## Calculated elastic constant C11, minimum direct gap and elastic constant C44 of crystals with the half-Heusler structure

GPAW was used with PBEsol to calculate the elastic constant C11, minimum direct gap and elastic constant C44 of 7 crystals with the half-Heusler structure. The table gives the results.

| crystal | C11 (GPa) | minimum direct gap (eV) | C44 (GPa) |
|---|---|---|---|
| NbFeAs | 353.53 | 1.29 | 100 |
| TiPdSi | 213.33 | 1.53 | 86 |
| HfNiSn | 266.01 | 1.11 | 80 |
| TiPdGe | 195.95 | 1.52 | 78 |
| ZrPtSn | 227.02 | 1.60 | 76 |
| YNiSb | 210.23 | 1.28 | 53 |
| CaMgGe | 97.92 | 1.13 | 25 |

The minimum direct gap and the elastic constant C44 are not clearly related here. Compare NbFeAs and YNiSb. Their minimum direct gap is close, at 1.29 eV and 1.28 eV. Their elastic constant C44 is far apart, at 100 GPa and 53 GPa.